Table of elastic constant C12 and minimum direct gap, calculated with r2SCAN in GPAW, covering 15 crystals that contain tellurium. Bear in mind that some of these crystals exist only on paper. Calculations like these do not show whether they can be made.

```
crystal	structure	C12 (GPa)	minimum direct gap (eV)
HgCdTe2	P3m1	34	0.3
Zn2HgTe2Se	I-4m2	25	0.7
ZnCdTe2	I-42d	37	1.5
AlCd2AgTe4	I-42m	37	1.4
Zn2CdTe3	P3m1	31	1.4
Ga2TeS2	I4_1md	13	2.6
CaTe	zinc blende	26	3.5
LiAlCd2Te4	I-42m	27	2.1
ZnCd3Te4	P-43m	36	1.3
TiFeTe	half-Heusler	86	1.7
BeTe	zinc blende	39	4.0
ZnCd2Te3	P3m1	30	1.2
CdTe	P6_422	30	0.7
Zn3HgTe4	P3m1	34	0.9
HgCdTe2	P6_3mc	34	0.3
```

Range of elastic constant C12: from 13 GPa for Ga2TeS2 up to 86 GPa for TiFeTe. No clear trend links the minimum direct gap to the elastic constant C12 here.